Listed in the table are the densities of states near the Fermi level of 11 crystals of space group I4/mcm, computed with PBE using the SIESTA code. Before these calculations, the structures had been relaxed with another method, PBEsol. The mean atomic mass was not obtained from the calculations but simply worked out from each formula.

```
crystal,mean atomic mass (u),DOS within 0.2 eV of the Fermi level (states/eV per atom)
Ta2Si,130,0.56
Hf2Ge,143,0.38
Hf2Si,128,0.40
Hf2Ni,139,0.96
NiSi2,38,0.30
Ni2B,43,0.61
Ta2Ni,140,0.95
Al2Ge,42,0.38
FeSb2,100,0.81
Co2B,43,1.02
Zr2Ni,80,1.02
```

The mean atomic mass and the density of states near the Fermi level seem to vary independently in this set of crystals, with no clear pattern linking them.